For this comparison I took 7 crystals that contain sulfur and calculated their transverse speed of sound and isotopically pure lattice thermal conductivity at 300 K with PBEsol, using VASP.

<table>
<tr><th>crystal</th><th>structure</th><th>transverse speed of sound (km/s)</th><th>lattice thermal conductivity at 300 K, single isotopes (W/(m K))</th></tr>
<tr><td>MgS</td><td>P6_3mc</td><td>2.954</td><td>24</td></tr>
<tr><td>MgZn2Se2S</td><td>I-4m2</td><td>2.330</td><td>12</td></tr>
<tr><td>In2CdS4</td><td>spinel</td><td>2.169</td><td>5</td></tr>
<tr><td>ZnHgS2</td><td>P6_3mc</td><td>1.898</td><td>2</td></tr>
<tr><td>Cd2HgS3</td><td>Imm2</td><td>1.714</td><td>2</td></tr>
<tr><td>AlAgSeS</td><td>I2_12_12_1</td><td>1.665</td><td>1</td></tr>
<tr><td>SnS2</td><td>I-42d</td><td>1.401</td><td>1</td></tr>
</table>

I see a general tendency for the transverse speed of sound to be higher when the isotopically pure lattice thermal conductivity at 300 K is higher. It is a tendency, not a law.